**Crystals of three elements: calculated maximum zone-centre phonon frequency without LO shift and minimum optical phonon frequency**

Listed below are the calculated maximum zone-centre phonon frequency without LO shift and minimum optical phonon frequency of 13 crystals of three elements. The calculations were done with PBE in GPAW 26.7.0. No calculation is needed for the mean atomic mass, which follows from the formula.

```
crystal,structure,"max. phonon at Γ, no LO shift (cm⁻¹)",mean atomic mass (u),min. optical phonon at Γ (cm⁻¹)
RbLuO2,R-3m,471,73.11,65.95
RbNbO3,P4mm,820,45.27,97.68
CuAgS,Cmcm,306,67.83,40.01
MnNiCl4,Cmmm,280,42.57,33.87
Na3PSe4,P-42_1c,427,51.98,20.38
CdZnS2,R3m,310,60.48,54.43
AlNiCu,half-Heusler,289,49.74,200.48
LuInCu2,Heusler,153,104.22,110.80
ScAlN2,R-3m,668,24.99,207.47
KScO2,R-3m,505,29.01,118.17
BaTiO3,P4mm,563,46.64,-125.16
LuAlAu,half-Heusler,194,132.97,124.76
Pb2TeSe,R-3m,118,155.24,22.11
```

Looking down the table, one sees that the maximum zone-centre phonon frequency without LO shift mostly runs opposite to the mean atomic mass: crystals with a higher mean atomic mass usually have a lower maximum zone-centre phonon frequency without LO shift. RbLuO2 is an exception to this trend: its mean atomic mass is higher than that of MnNiCl4 (73.11 u against 42.57 u), yet its maximum zone-centre phonon frequency without LO shift is higher (471 cm⁻¹ against 280 cm⁻¹). Of all entries, RbNbO3 shows the highest maximum zone-centre phonon frequency without LO shift, at 820 cm⁻¹, while Pb2TeSe shows the lowest maximum zone-centre phonon frequency without LO shift, at 118 cm⁻¹. The mean maximum zone-centre phonon frequency without LO shift is 590 cm⁻¹ for the 4 crystals that contain oxygen and 305 cm⁻¹ for all other entries. In the table above, negative phonon frequencies are used to denote imaginary frequencies. An imaginary frequency means that the structure is not stable in this form.